The table lists 12 crystals of space group P2_13 that contain platinum with their density and lattice parameter a, calculated with PBEsol in GPAW.

| crystal | density (g/cm³) | a (Å) |
|---|---|---|
| GaPt | 14.8 | 4.91 |
| PtGe | 13.8 | 5.05 |
| AlPt | 12.7 | 4.88 |
| PtSi | 12.5 | 4.91 |
| PtBiSe | 12.0 | 6.45 |
| MgPt | 11.5 | 5.03 |
| BaPtBi | 9.5 | 7.23 |
| BaPtAs | 8.9 | 6.72 |
| BaPtGe | 8.8 | 6.75 |
| BaPtP | 8.7 | 6.52 |
| BaPtSi | 8.2 | 6.63 |
| SrPtSi | 7.6 | 6.48 |

Of all entries, GaPt has the highest density (14.8 g/cm³) and SrPtSi has the lowest (7.6 g/cm³). A larger lattice parameter a tends to go with a lower density in this table.

BaPtBi and SrPtSi go against this tendency: BaPtBi has the larger lattice parameter a (7.23 Å against 6.48 Å), yet its density, 9.5 g/cm³, is higher than that of SrPtSi, 7.6 g/cm³. With lattice parameters a of 6.45 Å and 6.48 Å, PtBiSe and SrPtSi are almost equal in this respect. Their densities, 12.0 g/cm³ and 7.6 g/cm³, are not. Averaged over the 5 crystals that contain barium, the density is 8.8 g/cm³. For the remaining crystals the mean is 12.1 g/cm³.